Below are 10 point defects in crystals that contain barium. For each, the table gives change in volume per atom, distance to the site's neighbours and substitution energy, calculated with PET-MAD-S 1.6 in UPET 0.3.1.

\begin{tabular}{lrrrrr}
\hline
crystal & crystal structure & defect & change in volume (\%) & mean distance to neighbours (Å) & substitution energy (eV) \\
\hline
BaSrIn2O5 & Cc & Y-doped, cell of 36 atoms & -1.79 & 2.540 & -1.09 \\
BaGa6Ir & P4/mmm & La-doped, cell of 32 atoms & -1.83 & 3.404 & -0.74 \\
Ba3P4 & Fdd2 & La-doped, cell of 28 atoms & -1.97 & 3.161 & -0.27 \\
BaAl4 & I4/mmm & Zn-doped, cell of 25 atoms & -0.78 & 2.648 & -0.10 \\
Ba3SrSi8 & C2/m & In-doped, cell of 36 atoms & 1.73 & 2.605 & -0.09 \\
Ba3SrS4 & Pm-3m & La-doped, cell of 32 atoms & -0.38 & 2.988 & 0.06 \\
BaZn2P2 & I4/mmm & As-doped, cell of 25 atoms & 0.88 & 2.542 & 0.07 \\
Ba3Zn2Au2P4 & P-3m1 & Ga-doped, cell of 44 atoms & 0.22 & 2.503 & 0.34 \\
BaS2 & C2/c & Te-doped, cell of 24 atoms & 2.48 & 2.450 & 0.79 \\
Ba2TiSnO6 & Fm-3m & Ga-doped, cell of 40 atoms & 0.07 & 2.012 & 5.98 \\
\hline
\end{tabular}

Distance to the site's neighbours spans from 2.012 Å for Ga-doped Ba2TiSnO6 to 3.404 Å for La-doped BaGa6Ir. So La-doped BaGa6Ir has the largest distance to the site's neighbours and Ga-doped Ba2TiSnO6 the smallest distance to the site's neighbours. As a rule, a higher substitution energy goes with a smaller distance to the site's neighbours. Some crystals may not follow it. Take La-doped Ba3SrS4 and Y-doped BaSrIn2O5. La-doped Ba3SrS4 has the higher substitution energy, 0.06 eV against −1.09 eV. But its distance to the site's neighbours is larger, 2.988 Å against 2.540 Å.

The defects are neutral. Their energies are for atoms exchanged with the pure elements.